Calculated density, formation energy and c-axis lattice thermal conductivity at 300 K of crystals of two elements

This section reports the density, formation energy and c-axis lattice thermal conductivity at 300 K of 12 crystals of two elements. The values were calculated with the unnamed code, using PBEsol.

```
crystal,structure,density (g/cm³),formation energy (eV/atom),c-axis lattice thermal conductivity at 300 K (W/(m K))
GaN,P4_2/mnm,5.8,-0.531,165.7
AlN,R3m,3.2,-1.459,158.4
GaN,R3m,6.1,-0.584,131.6
AlN,NiAs type,4.0,-1.205,78.5
Si7Ge,R3m,2.7,0.005,38.8
GaAs,wurtzite,5.3,-0.305,32.1
Si3Ge5,R3m,4.3,0.013,22.6
GaSb,R-3m,5.5,-0.048,17.6
Ge3Sn,P-3m1,5.4,0.051,13.9
Ge11Sn3,R3m,5.4,0.043,13.5
Ge5Sn3,R3m,5.5,0.075,3.4
HgTe,wurtzite,7.9,-0.140,1.8
```

The c-axis lattice thermal conductivities at 300 K range from 1.8 W/(m K) for HgTe to 165.7 W/(m K) for GaN (P4_2/mnm). The formation energies roughly run against the c-axis lattice thermal conductivities at 300 K, with the lower formation energies found mostly among the crystals of higher c-axis lattice thermal conductivity at 300 K. This does not hold for Si3Ge5 compared with HgTe. With a higher c-axis lattice thermal conductivity at 300 K, 22.6 W/(m K) versus 1.8 W/(m K), Si3Ge5 nonetheless has a higher formation energy, 0.013 eV/atom versus -0.140 eV/atom.